All 9 crystals of space group R32 in the table were run through VASP with PBEsol to obtain their mean nearest-neighbour distance and band gap.

```
crystal    mean nearest-neighbour distance (Å)  band gap (eV)
CaHfCo2O6                                1.932            0.3
Ru5Mo3                                   2.490            0.0
TaNbAg2O6                                2.063            1.4
Y2TiPbO6                                 2.033            1.4
Nb3Al2Mo3                                2.584            0.0
Na2SbNO6                                 1.707            1.9
KTa2AgO6                                 2.111            2.1
ZnAu5                                    2.849            0.0
BaSc2B2O7                                1.619            4.3
```

There is a general tendency for a larger mean nearest-neighbour distance to come with a smaller band gap. Compared with CaHfCo2O6, KTa2AgO6 has a larger mean nearest-neighbour distance, 2.111 Å against 1.932 Å, and nevertheless a larger band gap, 2.1 eV against 0.3 eV. Averaged over the 6 crystals that contain oxygen, the band gap is 1.9 eV. The remaining crystals average 0.0 eV. Compared with measured band gaps, those from PBEsol are usually smaller.